The minimum direct gaps of 10 crystals that contain cadmium are given below. These values come from calculations with BLYP in Quantum ESPRESSO. Before these calculations, all structures had been relaxed with PBEsol. One column is not a calculated result. The mean atomic mass follows from the formula of each crystal.

| crystal | minimum direct gap (eV) | mean atomic mass (u) |
|---|---|---|
| CdS (P6_3mc) | 1.10 | 72 |
| ZnCdTe2 (P3m1) | 0.72 | 108 |
| ZnCdTe2 (R3m) | 0.72 | 108 |
| In2CdS4 (spinel) | 1.33 | 67 |
| MgCd3Te4 (P-43m) | 1.12 | 109 |
| Cd2SeS (P-4m2) | 0.76 | 84 |
| ZnCdTe2 (I-42d) | 0.91 | 108 |
| CdTiO3 (R-3) | 3.20 | 42 |
| CdS (wurtzite) | 1.14 | 72 |
| CdSnO3 (R-3) | 1.26 | 56 |

Some crystals here contain zinc, namely 3 of them. Their minimum direct gap averages 0.78 eV. The rest average 1.42 eV. Next we compare the mean atomic mass with the minimum direct gap. Crystals with a higher mean atomic mass mostly have a smaller minimum direct gap. An example against the trend is MgCd3Te4 compared with Cd2SeS. With 109 u against 84 u, MgCd3Te4 has the higher mean atomic mass. Its minimum direct gap, however, is larger: 1.12 eV against 0.76 eV.